Formation energy and minimum direct gap of crystals of space group Cm that contain sulfur

The formation energy and minimum direct gap given below were computed for 14 crystals of space group Cm that contain sulfur at the PBE level, with Quantum ESPRESSO used for all runs.

| crystal | formation energy (eV/atom) | minimum direct gap (eV) |
|---|---|---|
| Mg6Se5S | −1.28 | 2.6 |
| Mg2TeS | −1.11 | 1.9 |
| Be3HgS4 | −0.71 | 1.8 |
| Mg3HgS4 | −1.10 | 1.6 |
| Pb6Se5S | −0.49 | 1.2 |
| Zn3HgS4 | −0.62 | 1.1 |
| CuAg2TeS3Cl | −0.18 | 1.0 |
| Zn2CdSe2S | −0.69 | 0.9 |
| CdSiGe2S5 | −0.28 | 0.9 |
| CuAg2TeS3Br | −0.15 | 0.9 |
| ZnCd4HgS6 | −0.57 | 0.8 |
| CuAg2TeS3I | −0.09 | 0.7 |
| Ge3TeSeS | −0.16 | 0.6 |
| Cd3HgSe2S2 | −0.51 | 0.3 |

A larger minimum direct gap mostly goes together with a lower formation energy in this table. A counterexample is given by CuAg2TeS3Br and Cd3HgSe2S2. Although CuAg2TeS3Br has the larger minimum direct gap (0.9 eV against 0.3 eV), a higher formation energy is obtained for it (−0.15 eV/atom against −0.51 eV/atom).

A further exception is found for Pb6Se5S and Zn2CdSe2S: Pb6Se5S has the larger minimum direct gap of the two (1.2 eV against 0.9 eV), yet its formation energy is higher (−0.49 eV/atom against −0.69 eV/atom). When only the 3 crystals that contain magnesium are considered, the mean minimum direct gap is 2.0 eV. The rest average 0.9 eV.